This table covers 16 crystals of four elements. For each one it gives the formation energy and band gap. We calculated these with PBEsol, using Quantum ESPRESSO 7.5.

\begin{tabular}{lrrr}
\hline
crystal & structure & formation energy (eV/atom) & band gap (eV) \\
\hline
KLaHf2O6 & I-42m & -3.36 & 4.15 \\
BaHf2PbO6 & Amm2 & -3.06 & 3.77 \\
TaZnCdN3 & C2/m & -0.30 & 1.12 \\
KLiAgI3 & Pmm2 & -1.10 & 2.44 \\
LaScHf2O7 & C2 & -3.50 & 4.10 \\
Mg2Cd3TeS4 & I-4m2 & -0.87 & 0.83 \\
Ta4Nb2C3N3 & P-62m & -0.84 & 0.00 \\
BaTiGaIr & F-43m & 0.12 & 0.00 \\
NaNbSO2 & P4/mmm & -1.98 & 0.88 \\
YScAl2O6 & P-3m1 & -3.32 & 3.91 \\
ZrCo6Pt4Si2 & P-6m2 & -0.28 & 0.00 \\
V2IrRuO6 & R3 & -1.52 & 0.00 \\
Al8Sb4AsP3 & R3m & -0.26 & 0.34 \\
Al2In3P4N & R3m & -0.29 & 0.00 \\
Ti2TaVSe8 & Cmm2 & -0.80 & 0.00 \\
Mg2SiGeN4 & P2\_1 & -1.00 & 3.43 \\
\hline
\end{tabular}

The mean band gap is 4.01 eV for the 3 crystals that contain hafnium. It is 1.00 eV for the other crystals. In most cases, a higher formation energy goes with a smaller band gap. There may be exceptions. TaZnCdN3 and V2IrRuO6 go against this trend. The formation energy of TaZnCdN3 is higher (−0.30 eV/atom against −1.52 eV/atom). But its band gap is larger (1.12 eV against 0.00 eV).